# Band gaps of crystals of space group R32

Below are the band gaps of 10 crystals of space group R32. We calculated them with TPSS, using VASP. The calculations used structures already relaxed with a different method, PBEsol. Mean atomic mass comes from the chemical formula alone. No calculation was needed for it.

\begin{tabular}{lrr}
\hline
crystal & mean atomic mass (u) & band gap (eV) \\
\hline
KLiNb2S6 & 42.42 & 0.000 \\
KLiBi2O6 & 56.00 & 0.288 \\
ScBiO3 & 60.39 & 2.215 \\
KLiTa2O6 & 50.39 & 2.649 \\
ScInO3 & 41.55 & 3.027 \\
HfZnO3 & 58.37 & 3.456 \\
ScGaO3 & 32.54 & 4.083 \\
YScO3 & 36.37 & 4.607 \\
ScAlO3 & 23.99 & 4.633 \\
LaYAl2O6 & 37.78 & 4.756 \\
\hline
\end{tabular}

Of all the crystals here, LaYAl2O6 has the largest band gap: 4.756 eV. At the other end sits KLiNb2S6, with 0.000 eV. Compare the band gap with the mean atomic mass. In most cases the crystal whose band gap is larger has the lower mean atomic mass. HfZnO3 and KLiNb2S6 break the pattern. With 3.456 eV against 0.000 eV, HfZnO3 has the larger band gap. Its mean atomic mass of 58.37 u is higher than the 42.42 u of KLiNb2S6. Going down a group gives a clean trend here: ScAlO3 4.633 eV, ScGaO3 4.083 eV, ScInO3 3.027 eV. The band gap decreases each time. 3 crystals in the table contain potassium. Their mean band gap is 0.979 eV. The rest average 3.825 eV.